Calculated values of the elastic constant C44 and bulk modulus for 10 crystals of space group P3m1 that contain carbon are summarized below. The calculations used PET-MAD-S 1.6 as implemented in UPET.

```
crystal     C44 (GPa)  bulk modulus (GPa)
BaCd2TeC         30.9               50.51
Si5C             60.4              105.48
ZrSi2C3          18.3              174.29
HfSi2C3          29.5              183.23
TiSi2C3          79.7              190.38
Nb5MoAs3C3      104.6              200.02
TaNb2Si3C6       88.0              206.83
WSi3C4          103.3              223.84
TiWC             67.1              241.64
TaW2Mo2C5       173.7              292.00
```

Of all entries, TaW2Mo2C5 shows the highest bulk modulus and BaCd2TeC the lowest, at 292.00 GPa and 50.51 GPa respectively. As a rule, though not without exceptions, the crystals with the higher elastic constants C44 also show the higher bulk moduli. An example that departs from the trend is Nb5MoAs3C3. Its elastic constant C44 of 104.6 GPa lies above the 67.1 GPa of TiWC, yet its bulk modulus is lower: 200.02 GPa against 241.64 GPa. Taking only the 3 crystals that contain tungsten, the mean bulk modulus comes to 252.49 GPa. Over all other entries it is 158.68 GPa.